**Crystals of space group I4/mmm and their density of states near the Fermi level and density**

This page gathers density of states near the Fermi level and density for 10 crystals of space group I4/mmm. None of these numbers are measured. They come from AM05 calculations run in VASP.

| crystal | DOS within 0.2 eV of the Fermi level (states/eV per atom) | density (g/cm³) |
|---|---|---|
| Sc2GaC2 | 0.41 | 4.55 |
| CaNi2Si2 | 0.57 | 4.77 |
| V2Al | 0.90 | 5.17 |
| CaPd2Si2 | 0.53 | 6.04 |
| V2Ga | 0.91 | 7.07 |
| LaNi2P2 | 0.36 | 7.14 |
| Zr4CN3 | 0.29 | 7.24 |
| V2In | 0.72 | 7.73 |
| Mo4N3 | 0.87 | 9.44 |
| Cu2Ir | 0.89 | 14.28 |

The highest density of states near the Fermi level in the table belongs to V2Ga (0.91 states/eV per atom). The lowest density of states near the Fermi level belongs to Zr4CN3 (0.29 states/eV per atom). We do not see any clear link between density and density of states near the Fermi level for these crystals. Compare V2Ga and LaNi2P2. Their density is close (7.07 g/cm³ versus 7.14 g/cm³), while their density of states near the Fermi level is not (0.91 states/eV per atom versus 0.36 states/eV per atom).